**Table of minimum direct gaps for crystals that contain oxygen**

The table below lists the minimum direct gaps I have calculated so far for 10 crystals that contain oxygen, using rev-vdW-DF2 in Quantum ESPRESSO. The mean atomic mass column is taken from the formulas and not from any of the runs.

```
crystal	mean atomic mass (u)	minimum direct gap (eV)
Zn2GeO3 (P3m1)	41.9	1.058
Sn3SO6 (P2_1/m)	48.4	2.393
ZnCdPb2O4 (P4mm)	82.0	1.586
MgGeO2 (Cmc2_1)	32.2	2.415
ScNbPb2O6 (Pmm2)	64.8	2.417
Na2HfSnO4 (Cm)	50.9	0.630
CdGeO2 (P4mm)	54.3	1.567
SnPb2O3 (P2_1/m)	96.9	1.831
PdSe2O5 (C2/c)	43.0	0.865
Sn3SeO6 (P-1)	53.1	1.819
```

The values of minimum direct gap do not follow the mean atomic mass in any obvious way. Among these results, Na2HfSnO4 has the smallest minimum direct gap (0.630 eV) and ScNbPb2O6 the largest minimum direct gap (2.417 eV).